## Table: mean nearest-neighbour distance and density of crystals that contain tungsten

This table collects calculated mean nearest-neighbour distance and density for 13 crystals that contain tungsten. The calculations used PET-OMAD-S and were carried out in UPET 0.3.1. No calculation is needed for the mean atomic mass, which is fixed by the formula.

```
crystal,mean atomic mass (u),mean nearest-neighbour distance (Å),density (g/cm³)
Ti2W (I4/mmm),93,2.686,9.64
NbWSi2Ge2 (Cm),80,2.655,9.04
WS3 (P6/mmm),70,2.327,4.31
AlW2C (R-3m),102,2.299,12.93
WMoSiC (Pmm2),80,2.275,10.45
Ti2AlW2C3 (P3m1),66,2.199,9.32
WMoC2 (P-3m1),76,2.193,12.23
W2N (R-3m),127,2.155,17.81
K3W4O12 (Im-3m),55,2.072,7.35
TiWO4 (Pmmm),49,1.962,7.60
SrWO4 (I4_1/a),56,1.922,6.44
WMoO6 (P2_1/c),47,1.898,5.87
CrW3O12 (R-3),50,1.859,6.56
```

There is a positive tendency: where the mean nearest-neighbour distance is larger, the mean atomic mass is usually higher. Compare WS3 and W2N: the mean nearest-neighbour distance is 2.327 Å for WS3 and 2.155 Å for W2N, so WS3 has the larger mean nearest-neighbour distance. Its mean atomic mass is nevertheless lower, at 70 u against 127 u. The mean nearest-neighbour distance ranges from 1.859 Å for CrW3O12 to 2.686 Å for Ti2W.